# Calculated distance to the site's neighbours and change in volume per atom of point defects in crystals that contain carbon

Runs with PBEsol in VASP 6.6.1 give the distance to the site's neighbours and change in volume per atom of 10 point defects in crystals that contain carbon shown below.

```
crystal      crystal structure                                            defect  mean distance to neighbours (Å)  change in volume (%)
Si3GeC2                   Imm2                                             10% N                             1.95                -0.585
In2CS                     P3m1  5.56% Ti, +1% biaxial strain in the (0001) plane                             2.08                -0.441
Si2GeC                   P-4m2                                          6.25% Al                             2.08                 0.436
Ti2CN                     R-3m                                          12.5% Mo                             2.14                 0.499
Si4Ge3Sn2C3               P3m1                                           16.7% N                             1.81                 0.736
Na4Au2SeC                 Amm2                         P-doped, cell of 32 atoms                             2.74                 2.636
Hf4C3N                   Pm-3m                         P-doped, cell of 32 atoms                             2.43                 2.697
Si4SnC5                    R3m                         P-doped, cell of 40 atoms                             2.19                 2.852
Si5Ge4C                   Imm2                                            25% Bi                             2.67                 7.397
TaSiC2                  P6_3mc                                            25% Sb                             2.42                 8.748
```

The change in volume per atom is largest for TaSiC2 with 25% Sb, at 8.748 %, and smallest for Si3GeC2 with 10% N, at -0.585 %. Sorting by change in volume per atom roughly sorts by distance to the site's neighbours too: the larger the change in volume per atom, the larger the distance to the site's neighbours, on the whole. Not every pair follows the rule. The change in volume per atom of TaSiC2 with 25% Sb is larger than that of P-doped Na4Au2SeC, 8.748 % against 2.636 %, yet its distance to the site's neighbours, 2.42 Å, is smaller than that of P-doped Na4Au2SeC, 2.74 Å.